The values below are calculated with PBEsol in SIESTA 5.4.2 and cover the minimum direct gap, electron affinity and surface energy of 20 films with (010) faces that contain oxygen.

```
crystal,crystal structure,film,minimum direct gap (eV),electron affinity (eV),surface energy (J/m²)
Sn3PbO8(010),Cmmm,10.3 Å,0.30,6.9,1.0
SiGeO4(010),Cmmm,12.3 Å,2.23,5.6,1.2
PtGeO3(010),Cc,17.6 Å,0.38,5.3,1.5
HfSnO4(010),Cmmm,6.8 Å,2.59,5.0,1.1
AlAsN2O(010),Cc,5.8 Å,1.76,4.4,1.6
Li2TaNbO6(010),Amm2,13.1 Å,3.27,4.3,0.3
SiO2(010),Pna2_1,10.6 Å,3.97,4.1,2.1
Nb2O5(010),Pmmn,6.5 Å,2.64,4.0,0.8
ZrTiO4(010),Pc,14.9 Å,2.99,4.0,1.3
KIO3(010),P2_1/m,9.6 Å,2.77,3.8,0.2
MgZn3O4(010),Cm,8.1 Å,1.87,3.8,1.4
Ta2O5(010),Pmmn,6.5 Å,2.84,3.6,0.9
PbSO3(010),P2_1/m,8.0 Å,2.48,3.5,0.6
Mg3ZnO4(010),C2/m,4.5 Å,0.70,3.3,2.5
MgSnO2(010),P2_1/m,3.6 Å,1.71,2.9,0.8
BaHfAg2O4(010),C2/m,5.1 Å,0.94,2.8,0.8
ZrO2(010),Pnma,6.0 Å,4.75,2.5,0.5
Ba2LaNbO6(010),C2/m,9.1 Å,2.25,2.5,1.3
Mg2SiO4(010),Pbam,13.2 Å,3.75,2.0,2.1
HfO2(010),P2_1/c,7.7 Å,2.32,1.3,2.8
```

The largest minimum direct gap belongs to ZrO2(010), with 4.75 eV. At the other end, the minimum direct gap of Sn3PbO8(010) is smallest, with 0.30 eV. Across the table, the minimum direct gap does not follow the electron affinity in any clear way. Separating the 3 crystals that contain silicon from the rest gives mean values of minimum direct gap of 3.32 eV and 2.15 eV, respectively.